We calculated the net spin moments per atom of 9 crystals of four elements with PBE, running the calculations in GPAW. The table gathers the results. Unlike the other values, the mean atomic mass is simply worked out from the formula of each crystal.

| crystal | structure | net moment per atom (μB) | mean atomic mass (u) |
|---|---|---|---|
| KNaNiF4 | I4mm | 0.00 | 28 |
| La2AlRuO6 | C2/m | 0.10 | 50 |
| YSc2TiO6 | R32 | 0.10 | 32 |
| Ba2VNiO6 | P4/mmm | 0.15 | 48 |
| VIn2CS | P-6m2 | 0.15 | 65 |
| CaTiRu2O6 | R32 | 0.18 | 39 |
| Fe8Si6GeSn | R3 | 0.50 | 50 |
| MnCu2SnSe4 | Pmm2 | 0.57 | 77 |
| HfCo2WO8 | Amm2 | 0.67 | 51 |

In this table, mean atomic mass and net spin moment per atom tend to move in the same direction, with a higher mean atomic mass in most cases pairing with a larger net spin moment per atom. La2AlRuO6 and CaTiRu2O6 run against this tendency. La2AlRuO6 has the higher mean atomic mass of the two (50 u and 39 u), while its net spin moment per atom is smaller (0.10 μB and 0.18 μB). Compare La2AlRuO6 and HfCo2WO8. Their mean atomic mass is almost identical (50 u and 51 u), while their net spin moment per atom differs clearly (0.10 μB and 0.67 μB).